### Calculated outward shift of the neighbours, density of states near the Fermi level and maximum shift of a host atom for point defects in crystals that contain niobium

The table below lists the outward shift of the neighbours, density of states near the Fermi level and maximum shift of a host atom of 9 point defects in crystals that contain niobium, calculated with r2SCAN in the unnamed code.

| crystal | crystal structure | defect | mean outward shift of neighbours (Å) | DOS within 0.4 eV of the Fermi level (states/eV per atom) | max. shift of a host atom (Å) |
|---|---|---|---|---|---|
| NbW2S6 | – | S vacancy (next to 2 Nb and 1 W), sheet, cell of 26 atoms | -0.022 | 0.39 | 0.09 |
| Zr2NbMoN4 | Pmm2 | Zr vacancy (site 2 of 2), cell of 31 atoms | 0.062 | 0.34 | 0.11 |
| ScNbC2 | R-3m | Nb vacancy, −0.5% biaxial strain in the (0001) plane, cell of 27 atoms | 0.121 | 0.34 | 0.13 |
| Ti5Nb | P6/mmm | Nb-on-Ti antisite (14-fold site), cell of 36 atoms | 0.005 | 1.18 | 0.01 |
| NbFeF6 | Fm-3m | Nb vacancy, cell of 31 atoms | 0.244 | 0.24 | 0.24 |
| NbMo | Cmmm | Nb-on-Mo antisite, cell of 32 atoms | 0.029 | 0.69 | 0.04 |
| Nb4Sn3 | I4/mmm | Sn-on-Nb antisite (14-fold site), cell of 35 atoms | 0.054 | 0.50 | 0.17 |
| NbVO4 | I4_1md | Nb-on-V antisite, cell of 36 atoms | -0.025 | 0.26 | 0.17 |
| Nb6BC3 | Amm2 | Nb vacancy (site 4 of 4), cell of 29 atoms | 0.102 | 0.38 | 0.60 |

Looking down the columns, the crystals with the larger maximum shift of a host atom usually have the lower density of states near the Fermi level. Compare the Sn-on-Nb antisite in Nb4Sn3 and the Zr vacancy in Zr2NbMoN4: the maximum shift of a host atom is larger for the Sn-on-Nb antisite in Nb4Sn3 (0.17 Å, against 0.11 Å), but the density of states near the Fermi level is higher (0.50 states/eV per atom, against 0.34 states/eV per atom). The density of states near the Fermi level ranges from 0.24 states/eV per atom for the Nb vacancy in NbFeF6 to 1.18 states/eV per atom for the Nb-on-Ti antisite in Ti5Nb.